Crystals of space group Pm-3m and their minimum optical phonon frequency and Debye temperature

Set out below are the minimum optical phonon frequency and Debye temperature of 14 crystals of space group Pm-3m. Every value was calculated with the unnamed code, using PBEsol.

```
crystal   min. optical phonon at Γ (cm⁻¹)  elastic Debye temperature (K)
Ba3GaO                               14.0                          192.4
NbV3C4                              214.5                          916.5
HfTa3CN3                            106.0                          510.1
Ti3AlC                              227.1                          685.4
Y3ScO                               142.1                          295.4
Hf3CuN4                              87.4                          520.7
La3SnO                               96.3                          263.4
Co4N                                107.2                          569.7
TaV3C4                              192.1                          813.7
ZrV3C4                              175.7                          865.1
Mg3GaN                              156.8                          535.0
Sc3CuO                              118.2                          509.7
Sc3AgN                              118.6                          376.6
La3YO                                91.3                          248.9
```

The Debye temperature is highest for NbV3C4, with 916.5 K, and lowest for Ba3GaO, with 192.4 K. In most cases, the crystal with the higher Debye temperature of a given pair is also the one with the higher minimum optical phonon frequency. Compare Hf3CuN4 with Y3ScO. With 520.7 K against 295.4 K, Hf3CuN4 has a higher Debye temperature, yet its minimum optical phonon frequency of 87.4 cm⁻¹ is lower than the 142.1 cm⁻¹ of Y3ScO. A mean Debye temperature of 865.1 K is found for the 3 crystals that contain vanadium, and one of 427.9 K for the remaining crystals.